What follows is a table of minimum direct gap, density and volume per atom for 10 crystals of three elements, computed with PBEsol in SIESTA.

| crystal | structure | minimum direct gap (eV) | density (g/cm³) | volume per atom (Å³) |
|---|---|---|---|---|
| LuTaO4 | P-4m2 | 2.629 | 10.6 | 11.00 |
| ZrHf3O8 | Cmmm | 3.391 | 9.7 | 10.75 |
| TiSnO4 | I4_1md | 1.498 | 5.6 | 11.46 |
| Si5PbC6 | P31m | 2.444 | 5.0 | 11.51 |
| K2HgO2 | I4/mmm | 2.149 | 5.0 | 20.65 |
| CsCdBr3 | cubic perovskite | 1.113 | 5.0 | 32.29 |
| NaIO4 | I4_1/a | 1.437 | 4.2 | 14.13 |
| NbVO5 | Cm | 1.887 | 4.1 | 12.94 |
| NaGaO2 | Pna2_1 | 2.828 | 3.9 | 13.32 |
| AlBP2 | P-4m2 | 0.639 | 2.6 | 15.92 |

On the whole, the volume per atom goes down as the minimum direct gap goes up: where the minimum direct gap is larger, the volume per atom is mostly smaller. An example that does not fit is NaGaO2, whose minimum direct gap of 2.828 eV is larger than the 1.498 eV of TiSnO4, while its volume per atom, at 13.32 Å³, is larger than the 11.46 Å³ of TiSnO4. Likewise, K2HgO2 has a larger minimum direct gap than NaIO4 (2.149 eV and 1.437 eV), but the volume per atom of K2HgO2 is larger than that of NaIO4, with 20.65 Å³ against 14.13 Å³.